Band gap and density of crystals of space group C2/m from calculation

The following table gives band gap and density for 9 crystals of space group C2/m. The values were obtained with r2SCAN, as implemented in the unnamed plane-wave code.

| crystal | band gap (eV) | density (g/cm³) |
|---|---|---|
| LuCN | 1.1 | 8.495 |
| Na2LiBi3S6 | 1.8 | 5.213 |
| TaNbO5 | 2.3 | 6.079 |
| TaZn2N3 | 1.4 | 9.367 |
| Cu5Ir | 0.0 | 11.700 |
| AlGaHgSe2 | 1.8 | 5.420 |
| LaScO3 | 3.7 | 5.292 |
| AgHgPd2 | 0.0 | 12.883 |
| Na3ClF2 | 5.7 | 2.549 |

Crystals with a higher density mostly have a smaller band gap. TaNbO5 does not follow this tendency: its density is higher than that of Na2LiBi3S6 (6.079 g/cm³ compared with 5.213 g/cm³), yet its band gap is larger (2.3 eV compared with 1.8 eV).